**Net spin moment per atom outside the frozen 4f shells and volume per atom of crystals that contain iron**

Logged here are 9 crystals that contain iron with their net spin moment per atom outside the frozen 4f shells and volume per atom, computed at the PBE level using VASP 6.6.1. The mean atomic mass is not a calculated result. It follows directly from the formula.

| crystal | structure | net moment per atom, without frozen 4f (μB) | mean atomic mass (u) | volume per atom (Å³) |
|---|---|---|---|---|
| Nd2FeCo17Si8 | Fmmm | 0.29 | 56.10 | 12.2 |
| HoAl6Fe6 | Immm | 0.77 | 50.91 | 14.0 |
| Sm2Y2ZrFe25 | Cmmm | 1.59 | 65.53 | 14.2 |
| NdGa6Fe6 | Immm | 0.86 | 69.05 | 14.5 |
| Pr2Cr3Fe12Sn2 | R-3m | 1.05 | 70.81 | 14.9 |
| NdMn2Zn2Fe2 | Pmn2_1 | 0.00 | 70.94 | 16.2 |
| Tm3Fe2Si3 | Cmcm | 0.00 | 87.84 | 17.6 |
| Tm2FeGe3 | Pnma | 0.00 | 101.93 | 18.9 |
| Dy3AlFeS7 | P6_3 | 0.00 | 66.23 | 20.0 |

Volume per atom hardly separates HoAl6Fe6 from Sm2Y2ZrFe25 (14.0 Å³ and 14.2 Å³), whereas net spin moment per atom outside the frozen 4f shells does so clearly (0.77 μB and 1.59 μB). There is a general tendency in the table for a larger volume per atom to go with a smaller net spin moment per atom outside the frozen 4f shells, although it does not hold for every pair. Compare Pr2Cr3Fe12Sn2 and Nd2FeCo17Si8. Although Pr2Cr3Fe12Sn2 has the larger volume per atom (14.9 Å³, with 12.2 Å³ for Nd2FeCo17Si8), its net spin moment per atom outside the frozen 4f shells is larger, at 1.05 μB against 0.29 μB.